This section reports the bulk modulus, Young's modulus and density of 8 crystals of four elements. The values were computed at the MACE-MPA-0 level using MACE.

```
crystal              bulk modulus (GPa)  Young's modulus (GPa)  density (g/cm³)
CrW2MoC4 (Pmm2)                   382.9                 479.29            11.82
TiW2MoSi8 (P-1)                   239.2                 406.44             7.55
SiGe2SnO8 (Imm2)                  211.3                 305.86             5.83
Fe3Ni2IrB6 (Amm2)                 257.0                 281.78             9.02
Al4GaIn3O12 (R3)                  179.0                 237.93             5.77
Ba3Hf2PbO9 (P4/mmm)               134.0                 197.19             8.06
CoNi3PtGe (P3m1)                  197.8                 125.57            11.35
Mg2ZnHgS4 (I-42m)                  57.8                  56.20             3.95
```

- The bulk modulus ranges from 57.8 GPa for Mg2ZnHgS4 to 382.9 GPa for CrW2MoC4.
- Where the Young's modulus is higher, the bulk modulus is mostly higher too.
- The tendency does not hold for TiW2MoSi8 and Fe3Ni2IrB6: TiW2MoSi8 has the higher Young's modulus, 406.44 GPa against 281.78 GPa, but a lower bulk modulus, 239.2 GPa against 257.0 GPa.